**Screening results: volume per atom, density and density of states near the Fermi level for crystals of three elements**

Using VASP with PW91, we computed the volume per atom, density and density of states near the Fermi level for a set of 6 crystals of three elements, listed in the table that follows. The mean atomic mass in the table is not a calculated result but follows directly from each formula.

| crystal | structure | volume per atom (Å³) | density (g/cm³) | mean atomic mass (u) | DOS within 0.2 eV of the Fermi level (states/eV per atom) |
|---|---|---|---|---|---|
| CoNi2Si6 | I4/mmm | 13.19 | 4.823 | 38.3 | 0.174 |
| CoNi2Ge6 | I4/mmm | 15.73 | 7.180 | 68.0 | 0.392 |
| LaRu2Si2 | I4/mmm | 18.02 | 7.319 | 79.4 | 0.444 |
| CoNi2Sn6 | I4/mmm | 20.57 | 7.971 | 98.7 | 0.440 |
| LaRu2Ge2 | I4/mmm | 19.12 | 8.446 | 97.3 | 0.473 |
| NaPt3B | P6/mmm | 15.23 | 13.499 | 123.8 | 0.307 |

Among these crystals, LaRu2Ge2 has the highest density of states near the Fermi level, at 0.473 states/eV per atom, while CoNi2Si6 has the lowest density of states near the Fermi level, at 0.174 states/eV per atom. Crystals with a higher density of states near the Fermi level mostly have a larger volume per atom as well, though the trend is not strict. Compare LaRu2Si2 with CoNi2Sn6: the density of states near the Fermi level is higher for LaRu2Si2 (0.444 states/eV per atom against 0.440 states/eV per atom), while the volume per atom is smaller (18.02 Å³ against 20.57 Å³). In the series CoNi2Si6 0.174 states/eV per atom, CoNi2Ge6 0.392 states/eV per atom, CoNi2Sn6 0.440 states/eV per atom, only one element changes, moving down its group, and the density of states near the Fermi level rises at every step.